This table covers effective electron mass, band gap and effective hole mass for 12 crystals that contain oxygen. The numbers come from calculations. They were run in CP2K with PBE. The structures came from an earlier relaxation. That relaxation used r2SCAN. The mean atomic mass comes straight from the chemical formula. It is not part of the calculations.

```
crystal             mean atomic mass (u)  electron mass (mₑ)  band gap (eV)  hole mass (mₑ)
ZrSiO4 (I4_1/amd)                     31               3.100            4.6           2.307
HfO2 (P2_1/c)                         70               1.347            4.2           2.472
LuHf2TaO8 (I-4)                       70               1.866            3.9           1.897
Ta5NbO15 (P1)                         59               2.677            2.9           2.153
SnSiO3 (P2/c)                         39               0.362            2.5           1.286
Ba2ZrTiO6 (Fm-3m)                     51               0.583            2.3           1.142
Ta3NbAl4O16 (Immm)                    42               0.944            1.7           1.647
Hf3TiO8 (Pm-3m)                       59               1.617            1.6           0.670
NbAlO4 (Cmmm)                         31               0.874            1.4           1.667
MgZn4O5 (P6_3mc)                      37               0.191            1.1           0.857
TaAgO3 (Fd-3m)                        67               0.429            1.0           1.093
Cu3AgO2 (Cmce)                        55               1.461            0.5           0.469
```

Among these crystals, ZrSiO4 has the largest band gap. Cu3AgO2 has the smallest one. A larger band gap mostly goes with a larger effective hole mass. The link is not strict. An exception is Ba2ZrTiO6 compared with NbAlO4. Its band gap is larger: 2.3 eV versus 1.4 eV. Its effective hole mass is smaller: 1.142 mₑ versus 1.667 mₑ. Consider the crystals that contain hafnium. There are 3 of them. On average their band gap is 3.2 eV, against 2.0 eV for the others.